**Calculated electronic permittivity and band gap for crystals of space group R3m that contain sulfur**

We consider 12 crystals of space group R3m that contain sulfur. Their electronic permittivity and band gap were calculated with the unnamed code at the PBE level and are listed below.

```
crystal,electronic relative permittivity,band gap (eV)
ZnPb3Se3S,8.85,0.953
ZnPbSeS,8.76,1.151
Tl3AsS3,8.44,1.241
Al2CS,7.01,0.920
Be3CdTe2S2,6.67,1.380
Zn2SeS,6.63,1.352
NbCu3SeS3,6.62,1.557
MgBe3Te2S2,6.01,1.755
ZnS,5.92,2.040
MgZn4S5,5.51,2.150
Na3SbSeS3,4.98,1.659
Na3SI,3.41,2.492
```

The band gap ranges from 0.920 eV for Al2CS to 2.492 eV for Na3SI. On the whole, the crystals with the higher electronic permittivity are those with the smaller band gap. Compare ZnPbSeS with Al2CS. The electronic permittivity is higher for ZnPbSeS (8.76, against 7.01), while the band gap of ZnPbSeS is larger (1.151 eV, against 0.920 eV). The tendency is also not followed by ZnS and Na3SbSeS3. In this pair it is ZnS that has the higher electronic permittivity, at 5.92 compared with 4.98 for Na3SbSeS3. Its band gap, however, is larger, amounting to 2.040 eV as against 1.659 eV.

Band gaps calculated with PBE are usually smaller than measured ones.